**Computed values for crystals that contain silicon: band gaps**

The table lists the band gaps of 9 crystals that contain silicon, calculated with PBEsol in GPAW 26.7.0. The crystal structures were relaxed beforehand with r2SCAN. The mean atomic mass is simply worked out from the formula, not obtained from the calculations.

```
crystal	structure	mean atomic mass (u)	band gap (eV)
Ti3WSi5Ge3	P2	57	0.00
Ti3V2Si3	P6_3/mcm	41	0.00
W3MoSi7Ge	Cm	76	0.00
SiGe7	Cm	67	0.00
Zr3Si5C8	P-4	32	0.30
SiSe2	C222_1	62	1.89
SiS2	C222_1	31	2.64
Si3Ge3N8	Pm	30	3.31
SiO2	C222_1	20	6.37
```

Crystals with a higher mean atomic mass tend to have a smaller band gap, though not without exception. Not every pair follows the tendency. SiSe2 has the higher mean atomic mass (62 u, compared with 41 u for Ti3V2Si3), yet its band gap is larger (1.89 eV, compared with 0.00 eV).